Calculated maximum shift of a host atom and outward shift of the neighbours of point defects in crystals that contain phosphorus

Listed below are 6 point defects in crystals that contain phosphorus with their maximum shift of a host atom and outward shift of the neighbours. All values were calculated with PBEsol in CP2K.

| crystal | crystal structure | defect | max. shift of a host atom (Å) | mean outward shift of neighbours (Å) |
|---|---|---|---|---|
| GaIn2AsP2 | P3m1 | P vacancy (next to 3 Ga and 1 In), cell of 23 atoms | 1.1 | -0.21 |
| In2SbP | P3m1 | Sb vacancy (site 2 of 2), cell of 31 atoms | 0.7 | -0.36 |
| AlInP2 | P-4m2 | In vacancy, −1% biaxial strain in the (001) plane, cell of 31 atoms | 0.4 | -0.34 |
| Al6GaAs6P | Cm | Al vacancy (site 6 of 6), cell of 27 atoms | 0.3 | -0.20 |
| RuP2 | Pnnm | Ru vacancy, cell of 23 atoms | 0.2 | -0.08 |
| CaYPS | Pmmm | S vacancy, −1.6% biaxial strain in the (100) plane, cell of 31 atoms | 0.1 | 0.04 |

The maximum shift of a host atom ranges from 0.1 Å for the S vacancy in CaYPS to 1.1 Å for the P vacancy in GaIn2AsP2. Where the outward shift of the neighbours is larger, the maximum shift of a host atom is mostly smaller. An exception is seen with the P vacancy in GaIn2AsP2 and the Sb vacancy in In2SbP: the P vacancy in GaIn2AsP2 has the larger outward shift of the neighbours (-0.21 Å against -0.36 Å), yet its maximum shift of a host atom (1.1 Å) is larger than that of the Sb vacancy in In2SbP (0.7 Å). For the 3 crystals that contain indium, the mean maximum shift of a host atom is 0.7 Å. For the remaining ones, it is 0.2 Å.